Calculated estimated Vickers hardness, longitudinal speed of sound, transverse speed of sound and bulk modulus for crystals of four elements

The table lists estimated Vickers hardness, longitudinal speed of sound, transverse speed of sound and bulk modulus for 15 crystals of four elements, calculated with PET-MAD-S 1.6 in UPET.

| crystal | structure | estimated Vickers hardness (GPa) | longitudinal speed of sound (km/s) | transverse speed of sound (km/s) | bulk modulus (GPa) |
|---|---|---|---|---|---|
| AlGa5As3P3 | Pm | 6.65 | 5.40 | 3.145 | 71.05 |
| Ga2InAsN2 | P3m1 | 7.43 | 5.40 | 2.843 | 111.72 |
| AlGa2As2N | I-4m2 | 7.83 | 5.69 | 3.234 | 91.29 |
| Al3Ga2InP6 | Cm | 6.70 | 6.32 | 3.612 | 76.57 |
| Al2GaIn4As7 | C2 | 4.74 | 4.49 | 2.486 | 60.33 |
| Al5BP2N4 | P3m1 | 14.14 | 9.64 | 5.571 | 155.79 |
| Al3GaInAs5 | R3m | 5.49 | 5.04 | 2.863 | 64.34 |
| AlGa2InSb4 | R3m | 3.83 | 3.93 | 2.204 | 46.76 |
| Ga2InAsN2 | Cm | 8.60 | 5.59 | 3.030 | 118.26 |
| Al3GaIn2P6 | P31m | 6.18 | 6.05 | 3.397 | 75.08 |
| AlGa2As2N | P3m1 | 6.48 | 5.45 | 2.941 | 90.22 |
| Al2Ga4AsP5 | Pmm2 | 7.11 | 6.08 | 3.541 | 76.21 |
| Al6BAs6P | Imm2 | 7.08 | 6.13 | 3.583 | 74.69 |
| Ga3SbAsP | P3m1 | 5.80 | 4.73 | 2.755 | 61.72 |
| Si8GeSn6C | Cm | 5.13 | 5.03 | 2.760 | 67.66 |

The bulk modulus and the estimated Vickers hardness tend to rise together: a higher bulk modulus usually comes with a higher estimated Vickers hardness. The tendency does not hold for AlGa2As2N (P3m1) and Al6BAs6P. The bulk modulus of AlGa2As2N (P3m1) is higher, at 90.22 GPa against 74.69 GPa, but its estimated Vickers hardness is lower: 6.48 GPa against 7.08 GPa. The same happens for Al3GaIn2P6 and AlGa5As3P3. Although Al3GaIn2P6 has the higher bulk modulus of the two (75.08 GPa for Al3GaIn2P6, 71.05 GPa for AlGa5As3P3), its estimated Vickers hardness is lower, with 6.18 GPa against 6.65 GPa for AlGa5As3P3.